Calculated maximum zone-centre phonon frequency without LO shift and minimum direct gap of crystals of space group Pmm2

We consider here 9 crystals of space group Pmm2, whose maximum zone-centre phonon frequency without LO shift and minimum direct gap were computed with PBE in VASP and are listed in the table that follows.

| crystal | max. phonon at Γ, no LO shift (cm⁻¹) | minimum direct gap (eV) |
|---|---|---|
| K2TaNbO6 | 790 | 2.118 |
| BC2N | 1214 | 1.876 |
| HfTiSn2O6 | 760 | 1.615 |
| Al2InP3 | 433 | 1.600 |
| TaAlPb2O6 | 702 | 1.593 |
| BaSrHfPbO6 | 731 | 1.545 |
| Sc3InN4 | 586 | 1.372 |
| MgZn3O4 | 533 | 1.165 |
| HgPbSeS | 200 | 0.948 |

At 1214 cm⁻¹, the maximum zone-centre phonon frequency without LO shift of BC2N is the highest in the table, whereas that of HgPbSeS, at 200 cm⁻¹, is the lowest. In most cases, the crystal with the higher maximum zone-centre phonon frequency without LO shift of a given pair is also the one with the larger minimum direct gap. Compare BaSrHfPbO6 with Al2InP3. With 731 cm⁻¹ against 433 cm⁻¹, BaSrHfPbO6 has a higher maximum zone-centre phonon frequency without LO shift, yet its minimum direct gap of 1.545 eV is smaller than the 1.600 eV of Al2InP3.